### A table of band gaps for crystals that contain caesium

Calculations with PBEsol, carried out in GPAW 26.7.0, give the band gaps of the 8 crystals that contain caesium listed below. Derived from the formula alone, the mean atomic mass is not a calculated result.

```
crystal              band gap (eV)  mean atomic mass (u)
Cs4SnTe4 (P-43m)             1.248                 129.0
Cs4LiFeBr8 (P4/mmm)          0.000                  88.1
CsSi (I4_1/acd)              1.087                  80.5
Cs2TlAgCl6 (P4/mmm)          0.000                  79.1
Cs3NiCl5 (I4/mcm)            0.148                  70.5
Cs2SrSnCl6 (P4/mmm)          1.447                  68.5
Cs3KPd2Cl8 (Fmmm)            1.692                  66.7
CsRbTiCl6 (F-43m)            2.186                  53.2
```

Close in mean atomic mass (80.5 u and 79.1 u), the crystals CsSi and Cs2TlAgCl6 are far apart in band gap, at 1.087 eV and 0.000 eV. On the whole, a higher mean atomic mass goes with a smaller band gap in this table. Compared with Cs2TlAgCl6, Cs4SnTe4 has the higher mean atomic mass (129.0 u against 79.1 u). Even so, its band gap is larger: 1.248 eV against 0.000 eV.